Point defects in crystals that contain nitrogen compared by maximum shift of a host atom and outward shift of the neighbours

Here are 15 point defects in crystals that contain nitrogen with their maximum shift of a host atom and outward shift of the neighbours. Every value comes from a SevenNet-l3i5+D3(BJ) calculation in SevenNet 0.13.0.

| crystal | crystal structure | defect | max. shift of a host atom (Å) | mean outward shift of neighbours (Å) |
|---|---|---|---|---|
| Sc3Al2GaN6 | R3 | N vacancy (site 2 of 4), cell of 23 atoms | 0.044 | −0.02 |
| Al6GaInN8 | Pm | N vacancy (site 1 of 8), cell of 31 atoms | 0.489 | −0.10 |
| InAlN2 | P3m1 | Al-on-In antisite, cell of 36 atoms | 0.231 | −0.20 |
| Ga3AlN4 | P3m1 | N vacancy (site 4 of 4), cell of 31 atoms | 0.158 | −0.12 |
| Al5GaN6 | P3m1 | N vacancy (site 4 of 6), cell of 47 atoms | 0.135 | −0.06 |
| Si5GeN8 | Pm | N vacancy (site 7 of 8), cell of 27 atoms | 0.203 | −0.14 |
| YSc2InN4 | I-4m2 | Sc-on-Y antisite, cell of 32 atoms | 0.082 | −0.07 |
| Mg2SiSnN4 | I-4 | Sn vacancy, cell of 31 atoms | 0.369 | 0.36 |
| GaN | wurtzite | N vacancy, cell of 35 atoms | 0.233 | −0.15 |
| Al2InN3 | Cm | In vacancy (site 2 of 2), cell of 35 atoms | 0.257 | 0.09 |
| SiGeSnN4 | Cc | N vacancy (site 1 of 4), cell of 27 atoms | 0.439 | −0.08 |
| Si3Sn3N8 | C2 | N vacancy (site 1 of 4), cell of 27 atoms | 0.347 | 0.15 |
| SiGe5N8 | Pm | Si-on-Ge antisite (site 1 of 5), cell of 28 atoms | 0.090 | −0.08 |
| Ge3N4 | I-43d | N vacancy, cell of 27 atoms | 0.170 | −0.17 |
| YN | rock salt | Y vacancy, cell of 31 atoms | 0.134 | 0.13 |

- The maximum shift of a host atom spans from the N vacancy in Sc3Al2GaN6, at 0.044 Å, to the N vacancy in Al6GaInN8, at 0.489 Å.
- Sorting by maximum shift of a host atom does not put the outward shift of the neighbours in any recognisable order.
- The 3 crystals that contain tin have a mean maximum shift of a host atom of 0.385 Å. For the others it is 0.185 Å.